**Calculated transverse speed of sound, shear modulus, formation energy and effective electron mass for crystals that contain aluminium**

For 14 crystals that contain aluminium I computed the transverse speed of sound, shear modulus, formation energy and effective electron mass using PBEsol as implemented in the unnamed plane-wave code. The values are collected below.

```
crystal         structure  transverse speed of sound (km/s)  shear modulus (GPa)  formation energy (eV/atom)  electron mass (mₑ)
Al2O3                R-3c                              6.22                153.2                       -3.10                0.38
AlGa2AsN2          C222_1                              3.65                 69.7                       -0.42                0.11
AlGa3In2N6           P3m1                              3.63                 80.1                       -0.45                0.10
AlGaInP3               Cm                              3.32                 42.5                       -0.38                0.15
Al6SbAs4P              Cm                              3.19                 37.0                       -0.39                0.16
Al7Sb2As4P            R3m                              3.11                 36.2                       -0.33                0.34
Al2In3P5            I-4m2                              3.05                 36.7                       -0.34                0.16
AlGa2In3As2P4          Cm                              2.83                 37.0                       -0.29                0.07
AlIn3S6                R3                              2.59                 30.5                       -0.71                0.10
SrAlGaGe2O8            P3                              2.52                 24.9                       -2.26                0.42
LiAl2AgSe4            I-4                              2.04                 17.9                       -0.82                0.18
Al2GaCd3Sb3Te3         Cm                              1.99                 21.1                       -0.23                0.05
Al2CuAgTe4          I-42m                              1.95                 20.5                       -0.28                0.09
LiAlTe2             I-42d                              1.75                 12.5                       -0.67                0.38
```

In this set the transverse speed of sound is lowest for LiAlTe2 (1.75 km/s) and highest for Al2O3 (6.22 km/s). I see the shear modulus and the transverse speed of sound rising together in most cases: a crystal with a higher shear modulus usually has a higher transverse speed of sound. AlGa2In3As2P4 does not fit this: its shear modulus is higher than that of Al7Sb2As4P (37.0 GPa against 36.2 GPa), yet its transverse speed of sound is lower (2.83 km/s against 3.11 km/s). The 3 crystals that contain tellurium have a mean transverse speed of sound of 1.90 km/s, the others one of 3.29 km/s.